We calculated the net spin moment per atom and work function of 11 films that contain cobalt with PBE, using CP2K, and the results are listed below. All structures used here were first relaxed with PBEsol.

| crystal | crystal structure | film | net moment per atom (μB) | work function (eV) |
|---|---|---|---|---|
| CoSi(110) | CsCl type | 5.8 Å | 0.110 | 5.0 |
| AlCo2Ir(010) | Immm | 4.1 Å | 0.860 | 4.8 |
| FeCo2Si(110) | Heusler | 7.8 Å | 1.280 | 4.6 |
| SrCo2P2(101) | I4/mmm | 3.5 Å | 0.347 | 4.5 |
| CoNiCu(11-20) | P3m1 | 6.2 Å | 0.827 | 4.5 |
| CdCoAs(100) | P4/nmm | 8.0 Å | 0.000 | 4.3 |
| AlCoRu(100) | I4mm | 7.1 Å | 0.491 | 4.2 |
| LaCo2P2(101) | I4/mmm | 7.1 Å | 0.000 | 4.2 |
| AlGaCo(001) | – | 8 Å, Ga at the surface | 0.383 | 4.1 |
| Hf2Fe3Co5(110) | – | 10 Å, Hf at the surface | 1.359 | 3.8 |
| ZrCoH3(100) | Cmcm | 3.5 Å | 0.252 | 3.4 |

In this table there is no clear relation between net spin moment per atom and work function.